# Point defects in crystals that contain nitrogen, maximum gap near the Fermi level, maximum atomic spin moment and distance to the site's neighbours

I calculated the maximum gap near the Fermi level, maximum atomic spin moment and distance to the site's neighbours of 9 point defects in crystals that contain nitrogen with PBEsol in VASP 6.6.1, and the table below lists the results.

```
crystal    crystal structure                      defect  max. gap near the Fermi level (eV)  max. spin moment of an atom (μB)  mean distance to neighbours (Å)
BaCSNCl               P2_1/m                    12.5% As                                 1.6                             0.354                             1.70
BaSi6N8                 Imm2                     12.5% C                                 2.0                             0.332                             1.78
SiN2                    Pa-3  Se-doped, cell of 24 atoms                                 2.6                             0.282                             1.98
Si5SnN8                   Pm                     4.17% O                                 1.6                             0.242                             1.70
AlN                 wurtzite                    5.56% Zn                                 3.7                             0.142                             2.00
SrHfC3N6                  R3  La-doped, cell of 44 atoms                                 3.3                             0.128                             2.54
Si4GeSnN8                 P1  Ga-doped, cell of 28 atoms                                 2.4                             0.119                             1.97
SrSi6N8                 Imm2   O-doped, cell of 30 atoms                                 2.3                             0.101                             1.85
SiGeSnN4          I2_12_12_1  Al-doped, cell of 28 atoms                                 1.8                             0.069                             1.88
```

Where the distance to the site's neighbours is larger, the maximum gap near the Fermi level tends to be larger too, with some exceptions. Compare La-doped SrHfC3N6 with AlN with 5.56% Zn: the first has the larger distance to the site's neighbours (2.54 Å against 2.00 Å) and still the smaller maximum gap near the Fermi level (3.3 eV against 3.7 eV). The 6 crystals that contain silicon have a mean distance to the site's neighbours of 1.86 Å, the others one of 2.08 Å.